## A table of distance to the site's neighbours and change in volume per atom for point defects in crystals that contain germanium

The table below collects the distance to the site's neighbours and change in volume per atom for 18 point defects in crystals that contain germanium, computed with PET-OMat-S in UPET 0.3.1.

```
crystal      crystal structure                      defect  mean distance to neighbours (Å)  change in volume (%)
Si3GeO8                   C2/m                     4.17% N                             1.84                 0.550
SiGe3Sn2N8                  Cm  In-doped, cell of 28 atoms                             2.19                 2.953
CdCu2GeS4               Pmn2_1   P-doped, cell of 32 atoms                             2.31                 0.228
Ge7Sn                      R3m  Bi-doped, cell of 32 atoms                             2.75                 1.225
Si7Ge                       Pm  In-doped, cell of 32 atoms                             2.54                 1.660
Ge2SiN4                     Pm  Al-doped, cell of 28 atoms                             1.83                 0.211
MgGeO3                     R-3  Mn-doped, cell of 40 atoms                             2.19                 1.066
GeSn                      Pmma                      25% In                             2.77                -0.922
HfCo4Ge6                 I-42m  Zn-doped, cell of 33 atoms                             2.43                -0.415
NiPt3SiGe3                  Pm                    16.7% Pd                             2.74                -0.070
Si3GeSn2N8                  C2  Al-doped, cell of 28 atoms                             1.88                 1.743
GeSiC2                   P-4m2   N-doped, cell of 32 atoms                             1.94                -0.781
Si2GeSnC2                I-4m2  Bi-doped, cell of 30 atoms                             2.35                 1.641
Ge3Sn2                      Cm                    16.7% Sb                             2.89                 6.253
SiGe4                     R-3m  Ga-doped, cell of 30 atoms                             2.46                 0.006
GeSb2Te2Se2               R-3m  As-doped, cell of 28 atoms                             2.99                 1.784
Si4Ge2SnC3                  Cm                     16.7% B                             1.97                 1.975
Fe3Ge                    Fm-3m  Ni-doped, cell of 32 atoms                             2.49                 0.367
```

If we look down the distance to the site's neighbours column, As-doped GeSb2Te2Se2 has the largest distance to the site's neighbours, 2.99 Å, while Al-doped Ge2SiN4 has the smallest distance to the site's neighbours, 1.83 Å. As for change in volume per atom and distance to the site's neighbours, I can't see a clear link between them in these numbers. On average, the 3 crystals that contain nitrogen come to a distance to the site's neighbours of 1.97 Å, while the remaining crystals average 2.44 Å.